For 9 crystals that contain germanium, the table shows the formation energy, density, effective electron mass and volume per atom. These were obtained from PBE calculations in GPAW 26.7.0.

| crystal | structure | formation energy (eV/atom) | density (g/cm³) | electron mass (mₑ) | volume per atom (Å³) |
|---|---|---|---|---|---|
| SiGeO4 | P6_3 | −2.0949 | 2.7 | 0.55 | 17.125 |
| Si7Ge | Pm | 0.0096 | 2.7 | 0.28 | 20.889 |
| Si4GeC5 | P3m1 | −0.1056 | 3.7 | 0.34 | 10.908 |
| Ge2CSO | Cc | −0.1527 | 3.7 | 0.37 | 18.278 |
| SiGe | R-3m | 0.0231 | 3.8 | 0.05 | 22.091 |
| ZrGeSn2O8 | Pmm2 | −1.8746 | 6.4 | 0.21 | 11.502 |
| SiGe2PbO8 | P2 | −1.5437 | 6.9 | 0.17 | 10.219 |
| Ti2Pt2SiGe | R3m | −0.8892 | 9.3 | 0.56 | 17.503 |
| Ti3Pt3SiGe2 | C222_1 | −0.8776 | 9.4 | 0.56 | 17.629 |

Most crystals with a higher formation energy also have a larger volume per atom. The rule is not strict. Si4GeC5 and Ti2Pt2SiGe go against this tendency. The formation energy of Si4GeC5 is higher, −0.1056 eV/atom against −0.8892 eV/atom. Yet its volume per atom is smaller, 10.908 Å³ against 17.503 Å³. The mean formation energy is −1.4165 eV/atom for the 4 crystals that contain oxygen. It is −0.3679 eV/atom for the remaining crystals. At the top of the range in formation energy stands SiGe, with 0.0231 eV/atom. At the bottom stands SiGeO4, with −2.0949 eV/atom.